**A table of elastic constant C11, elastic constant C44, shear modulus and mean nearest-neighbour distance for crystals with the rock-salt structure**

In this example, VASP 6.6.1 and optB86b-vdW were used to calculate the elastic constant C11, elastic constant C44, shear modulus and mean nearest-neighbour distance for 16 crystals with the rock-salt structure, and the results are collected in the table below.

<table>
<tr><th>crystal</th><th>C11 (GPa)</th><th>C44 (GPa)</th><th>shear modulus (GPa)</th><th>mean nearest-neighbour distance (Å)</th></tr>
<tr><td>SnBi</td><td>122.60</td><td>11.5</td><td>22.7</td><td>3.1580</td></tr>
<tr><td>YBi</td><td>143.35</td><td>19.7</td><td>32.4</td><td>3.1401</td></tr>
<tr><td>YSb</td><td>159.35</td><td>23.1</td><td>37.1</td><td>3.0803</td></tr>
<tr><td>SnSb</td><td>127.92</td><td>15.3</td><td>26.4</td><td>3.0763</td></tr>
<tr><td>PbS</td><td>148.73</td><td>19.2</td><td>32.5</td><td>2.9764</td></tr>
<tr><td>YAs</td><td>196.51</td><td>39.0</td><td>54.0</td><td>2.8953</td></tr>
<tr><td>YP</td><td>217.12</td><td>46.2</td><td>62.0</td><td>2.8201</td></tr>
<tr><td>HfGe</td><td>290.25</td><td>24.7</td><td>51.0</td><td>2.7086</td></tr>
<tr><td>TaGe</td><td>384.92</td><td>26.7</td><td>62.3</td><td>2.6239</td></tr>
<tr><td>YN</td><td>342.51</td><td>124.2</td><td>126.9</td><td>2.4394</td></tr>
<tr><td>InN</td><td>272.36</td><td>117.3</td><td>99.4</td><td>2.3396</td></tr>
<tr><td>HfN</td><td>498.21</td><td>117.0</td><td>164.2</td><td>2.2578</td></tr>
<tr><td>ScN</td><td>422.47</td><td>167.6</td><td>164.4</td><td>2.2462</td></tr>
<tr><td>TaC</td><td>748.49</td><td>178.3</td><td>222.9</td><td>2.2334</td></tr>
<tr><td>MgO</td><td>301.21</td><td>147.4</td><td>129.1</td><td>2.1106</td></tr>
<tr><td>AlN</td><td>447.16</td><td>304.2</td><td>222.7</td><td>2.0283</td></tr>
</table>

The highest elastic constant C44 belongs to AlN, at 304.2 GPa. At the other end sits SnBi, whose elastic constant C44 of 11.5 GPa is the lowest in the table. As a general pattern, the elastic constant C44 tends to be higher where the shear modulus is higher. Some crystals may not follow it. Not every pair follows it. Compare HfN and YN: the shear modulus of HfN is 164.2 GPa, that of YN is 126.9 GPa, but for the elastic constant C44 we find 117.0 GPa for HfN and 124.2 GPa for YN, so the elastic constant C44 of HfN is lower. If we average separately, the 5 crystals that contain nitrogen reach a mean elastic constant C44 of 166.1 GPa, and the rest reach 50.1 GPa. A clear trend appears in YN 124.2 GPa, YP 46.2 GPa, YAs 39.0 GPa, YSb 23.1 GPa, YBi 19.7 GPa. Going down the group for the one element that changes, the elastic constant C44 goes down at every step.